**Table: maximum zone-centre phonon frequency without LO shift, estimated Vickers hardness and density of elemental crystals**

The table below lists the maximum zone-centre phonon frequency without LO shift, estimated Vickers hardness and density of 10 elemental crystals, calculated with Tersoff in LAMMPS 22 Jul 2025.

| crystal | structure | max. phonon at Γ, no LO shift (cm⁻¹) | estimated Vickers hardness (GPa) | density (g/cm³) |
|---|---|---|---|---|
| Ge | P6_3/mmc | 329.9 | 8.8 | 5.330 |
| Ge | diamond | 330.0 | 8.7 | 5.330 |
| Si | P6_3/mmc | 536.1 | 7.8 | 2.328 |
| Ge | I4/mmm | 364.2 | 6.4 | 4.992 |
| Si | Ia-3 | 516.5 | 6.3 | 2.544 |
| Si | R-3 | 516.6 | 6.1 | 2.563 |
| Si | I4/mmm | 583.0 | 5.9 | 2.191 |
| Ge | Ia-3 | 300.1 | 5.7 | 5.748 |
| Si | Cmcm | 558.5 | 5.5 | 2.122 |
| Ge | P4_32_12 | 291.7 | 3.3 | 5.537 |

No clear trend links the density to the estimated Vickers hardness in these results. The highest estimated Vickers hardness here is that of Ge (P6_3/mmc), 8.8 GPa, and the lowest is found for Ge (P4_32_12), 3.3 GPa.